Below are the minimum direct gap and mean nearest-neighbour distance of 10 crystals that contain scandium, each obtained from an rSCAN calculation in GPAW 26.7.0.

```
crystal                minimum direct gap (eV)  mean nearest-neighbour distance (Å)
ScAl2GaN4 (P3m1)                         3.515                                 1.92
YScSi2O7 (C2)                            5.529                                 1.73
ScInN2 (P4/mmm)                          1.404                                 2.28
ScBN2 (R3m)                              3.021                                 1.70
ScAl2GaO6 (Cm)                           4.635                                 1.82
ScAlN2 (P3m1)                            3.624                                 1.94
ScAlN2 (P-6m2)                           2.357                                 2.03
ScTaO4 (P-4m2)                           3.423                                 2.01
ScPdSb (half-Heusler)                    1.248                                 2.75
ScPtSb (half-Heusler)                    1.125                                 2.75
```

YScSi2O7 has the largest minimum direct gap in the table (5.529 eV), and ScPtSb has the smallest minimum direct gap (1.125 eV). Where the minimum direct gap is larger, the mean nearest-neighbour distance is usually smaller.

One case against the trend: for ScAlN2 (P3m1) the minimum direct gap is 3.624 eV and the mean nearest-neighbour distance is 1.94 Å, for ScBN2 the minimum direct gap is 3.021 eV and the mean nearest-neighbour distance is 1.70 Å. The larger minimum direct gap here comes with the larger mean nearest-neighbour distance. The 3 crystals that contain oxygen have a mean minimum direct gap of 4.529 eV, the others one of 2.328 eV.